## Computed density, formation energy, minimum direct gap and mean nearest-neighbour distance for crystals that contain mercury

For 13 crystals that contain mercury, the density, formation energy, minimum direct gap and mean nearest-neighbour distance were calculated with PBE using VASP, and the results are given in the table.

```
crystal         structure  density (g/cm³)  formation energy (eV/atom)  minimum direct gap (eV)  mean nearest-neighbour distance (Å)
HgSiO3               C2/m            7.536                      −1.534                      0.5                                 1.84
MgHg3Ge2Se8            C2            5.959                      −0.373                      0.5                                 2.49
Cd6HgTe7              R3m            5.772                      −0.416                      0.2                                 2.87
Cd6HgTe6Se             Cm            5.771                      −0.433                      0.3                                 2.82
MgZnCd6Hg2Te10         Pm            5.713                      −0.431                      0.3                                 2.82
Cd3HgSe2S2           Pmm2            5.605                      −0.503                      0.3                                 2.61
Mg2BeHg2Te5           R3m            5.506                      −0.418                      0.3                                 2.73
Zn2HgS3            P6_3mc            5.310                      −0.542                      0.6                                 2.39
Cd3HgS4              P3m1            5.249                      −0.505                      0.5                                 2.57
SrHgPBr              Pmm2            5.181                      −0.887                      1.0                                 2.81
MgZn2Hg2S5           Imm2            5.121                      −0.639                      1.0                                 2.42
CaHgGeSe3             P-6            4.670                      −0.580                      1.4                                 2.65
Li2HgSi2O6            R-3            4.166                      −1.853                      1.9                                 1.73
```

In most cases, the density is lower where the minimum direct gap is larger. One deviation is seen for HgSiO3 compared with MgZnCd6Hg2Te10: the minimum direct gap is larger for HgSiO3 (0.5 eV) than for MgZnCd6Hg2Te10 (0.3 eV), whereas the density of HgSiO3 (7.536 g/cm³) is higher than that of MgZnCd6Hg2Te10 (5.713 g/cm³). The tendency is also broken by MgHg3Ge2Se8 and Cd3HgSe2S2. The minimum direct gap of MgHg3Ge2Se8 (0.5 eV) is larger than that of Cd3HgSe2S2 (0.3 eV), but the density of MgHg3Ge2Se8 (5.959 g/cm³) is higher than the 5.605 g/cm³ reported for Cd3HgSe2S2. Values of the density range from 4.166 g/cm³ for Li2HgSi2O6 to 7.536 g/cm³ for HgSiO3.